We ran PET-OMat-S calculations in UPET on 14 crystals of space group P4mm, and the table shows the resulting elastic constant C11, shear modulus and maximum zone-centre phonon frequency without LO shift.

| crystal | C11 (GPa) | shear modulus (GPa) | max. phonon at Γ, no LO shift (cm⁻¹) |
|---|---|---|---|
| Nb2W2CN | 415.6 | 140.14 | 633.68 |
| HfV2WN2 | 388.8 | 119.63 | 624.85 |
| Ga2Fe3Co3C | 309.5 | 82.66 | 651.70 |
| MnFe4Ni3Pd2 | 300.1 | 79.34 | 266.36 |
| Al3NiRhIr | 287.1 | 86.07 | 392.87 |
| MgHfOs2C4 | 286.7 | 52.20 | 1201.19 |
| TiPtRuW | 257.9 | 59.64 | 264.17 |
| MnFe3Ni2Pd2 | 224.6 | 72.34 | 260.58 |
| TiNbMo2O10 | 175.8 | 36.09 | 825.70 |
| TiCoCuAg | 154.2 | 35.61 | 250.38 |
| Ti2CuAg | 151.8 | 49.30 | 294.38 |
| Na2Zn2SeC | 90.6 | 13.15 | 453.04 |
| LaYAu2Bi4 | 81.5 | 17.76 | 117.85 |
| CsSrAl7Ge | 68.5 | 13.94 | 316.54 |

- The shear modulus and the elastic constant C11 broadly move together here, with a higher shear modulus typically paired with a higher elastic constant C11.
- MnFe3Ni2Pd2 and MgHfOs2C4 break the pattern: MnFe3Ni2Pd2 has the higher shear modulus of the two (72.34 GPa versus 52.20 GPa), and still its elastic constant C11 (224.6 GPa) is lower than that of MgHfOs2C4 (286.7 GPa).
- Looking at the elastic constant C11, the values span from 68.5 GPa for CsSrAl7Ge to 415.6 GPa for Nb2W2CN.

Whether all of these crystals can be made is not something these calculations can answer, and some of them exist only on paper.